For 9 point defects in crystals that contain oxygen, the maximum gap near the Fermi level and maximum atomic spin moment given below were calculated with PBEsol+U, using VASP. Before these calculations, the structures had been relaxed with PBE.

```
crystal	crystal structure	defect	max. gap near the Fermi level (eV)	max. spin moment of an atom (μB)
TiMn2SnO6	R3	Bi-doped, cell of 40 atoms	1.46	4.635
Mn3O4	I4_1/amd	Cd-doped, cell of 28 atoms	0.76	4.569
NbFeO4	Cmmm	F-doped, cell of 36 atoms	0.98	4.290
FeBO3	R-3c	Zn-doped, cell of 40 atoms	2.02	4.268
SrHfO3	I4/mcm	V-doped, cell of 40 atoms	1.44	1.075
Zn5CdO6	P3m1	Cu-doped, cell of 36 atoms	0.38	0.811
MgZnO2	Cmmm	Mg vacancy, cell of 31 atoms	2.23	0.339
HfTi3O8	Cmmm	Nb-doped, cell of 24 atoms	2.02	0.309
CaCu2O2	I4_1/amd	25% N	1.34	0.206
```

The maximum atomic spin moment ranges from 0.206 μB for CaCu2O2 with 25% N to 4.635 μB for Bi-doped TiMn2SnO6. No clear relation between the maximum atomic spin moment and the maximum gap near the Fermi level is apparent in the table. F-doped NbFeO4 and Zn-doped FeBO3 differ little in maximum atomic spin moment, 4.290 μB compared with 4.268 μB, but considerably in maximum gap near the Fermi level, 0.98 eV compared with 2.02 eV.